The table lists the minimum optical phonon frequency and density of 8 crystals of space group P4/nmm. All values were calculated with r2SCAN+rVV10 in VASP 6.6.1.

```
crystal  min. optical phonon at Γ (cm⁻¹)  density (g/cm³)
HfSiTe                                65             8.36
SnO                                  117             6.52
HfSiSe                                96             8.80
Pb2SeS                                15             7.93
CdO                                 -232             8.03
PbSe                                  50             8.34
SnSe                                  57             5.89
PbS                                   58             7.67
```

The table shows no clear relation between the minimum optical phonon frequency and the density. HfSiSe shows the highest density in the table, with 8.80 g/cm³. SnSe lies at the other end, with 5.89 g/cm³. SnSe and PbS have nearly the same minimum optical phonon frequency, 57 cm⁻¹ and 58 cm⁻¹. Their densities differ clearly, at 5.89 g/cm³ and 7.67 g/cm³. Negative entries in the phonon table stand for imaginary frequencies. An imaginary frequency means that the structure is unstable in the form given.